The table holds calculated formation energy and band gap. It covers 11 crystals of space group Pm that contain phosphorus. The method is PBEsol, and the program is Quantum ESPRESSO. Mean atomic masses were not calculated by the method. They are taken from the formula.

| crystal | formation energy (eV/atom) | band gap (eV) | mean atomic mass (u) |
|---|---|---|---|
| Ru3W3P2 | −0.1042 | 0.0 | 114.6 |
| In6Sb2AsP3 | −0.1259 | 0.0 | 91.7 |
| Al3In5Sb5P3 | −0.1258 | 0.0 | 84.8 |
| Ga3InSbAs2P | −0.1909 | 0.0 | 78.3 |
| Al2GaIn5Sb2P6 | −0.1919 | 0.0 | 70.4 |
| Ga6Sb2AsP3 | −0.2423 | 0.0 | 69.1 |
| AlGaIn6P8 | −0.2507 | 0.7 | 64.6 |
| AlGa5As3P3 | −0.3750 | 1.1 | 57.8 |
| Al6Sb2AsP3 | −0.3508 | 0.6 | 47.8 |
| Al2Ga2InP5 | −0.4164 | 1.3 | 46.3 |
| B6Sb2AsP3 | 0.0043 | 0.4 | 39.7 |

The formation energy ranges from −0.4164 eV/atom for Al2Ga2InP5 to 0.0043 eV/atom for B6Sb2AsP3. Crystals with a higher formation energy mostly have a smaller band gap. B6Sb2AsP3 and Ga3InSbAs2P run against this tendency. The formation energy of B6Sb2AsP3 is higher, at 0.0043 eV/atom against −0.1909 eV/atom. Yet its band gap is larger, at 0.4 eV against 0.0 eV. The mean formation energy is −0.2851 eV/atom for the 6 crystals that contain aluminium. For the remaining crystals it is −0.1318 eV/atom. In B6Sb2AsP3 0.0043 eV/atom, Al6Sb2AsP3 −0.3508 eV/atom, Ga6Sb2AsP3 −0.2423 eV/atom, In6Sb2AsP3 −0.1259 eV/atom, one element goes down its group of the periodic table. The formation energy rises and falls along the series. Band gaps calculated with PBEsol are usually smaller than measured ones.